Calculations with PET-OMat-S in UPET 0.3.1 were carried out for 9 crystals that contain cobalt. The resulting density and mean nearest-neighbour distance are summarized in the table. Unlike the other quantities, the mean atomic mass was not calculated but derived from the formula.

| crystal | density (g/cm³) | mean atomic mass (u) | mean nearest-neighbour distance (Å) |
|---|---|---|---|
| CoNiB2 (I-4m2) | 7.29 | 35 | 1.937 |
| La2FeCoO6 (P4/mmm) | 6.91 | 49 | 2.079 |
| Rb3CoF6 (I4/mmm) | 3.67 | 43 | 2.137 |
| CoNiSi3Ge (R3m) | 5.59 | 46 | 2.333 |
| Fe5CoNi4 (P2/m) | 8.49 | 57 | 2.502 |
| CoNiPt (P4/nmm) | 13.77 | 104 | 2.520 |
| CoCuAu (P3m1) | 12.69 | 106 | 2.582 |
| Mn3Co3Pt2 (P-4m2) | 12.01 | 91 | 2.594 |
| Zr4Co4BiSb3 (P-43m) | 8.48 | 98 | 2.643 |

The highest density in the table is found for CoNiPt (13.77 g/cm³), and the lowest density for Rb3CoF6 (3.67 g/cm³). A broad positive relation between mean atomic mass and density is seen: the crystals with a higher mean atomic mass mostly show a higher density.

The tendency does not hold for CoNiSi3Ge and CoNiB2. With a mean atomic mass of 46 u, CoNiSi3Ge exceeds CoNiB2 (35 u), but its density, 5.59 g/cm³, is lower than that of CoNiB2, 7.29 g/cm³. Despite heavier atoms, CoNiSi3Ge is the less dense of the two. The reason is the volume per atom, which is 13.6 Å³ for CoNiSi3Ge and only 7.9 Å³ for CoNiB2.